We calculated the minimum direct gaps of 10 crystals of space group P6_3mc using PBE0 as implemented in PySCF, and the results are collected in the following table. Prior to these calculations, all structures were relaxed with PBEsol. The column of mean atomic masses is derived from the formulas and is not a result of the calculations.

```
crystal,minimum direct gap (eV),mean atomic mass (u)
TaGaC2,2.6,68.7
SnC,3.4,65.4
TaAlC2,2.5,58.0
HfSiC2,2.6,57.6
NbGaC2,2.4,46.7
VGaC2,2.1,36.2
ZrSiC2,2.3,35.8
VAlC2,2.1,25.5
TiSiC2,2.6,25.0
SiC,5.2,20.0
```

Within this table, the minimum direct gap and the mean atomic mass show no clear relation to each other. The minimum direct gap shows no monotonic trend along the series TiSiC2 2.6 eV, ZrSiC2 2.3 eV, HfSiC2 2.6 eV, where only one element changes, moving down its group.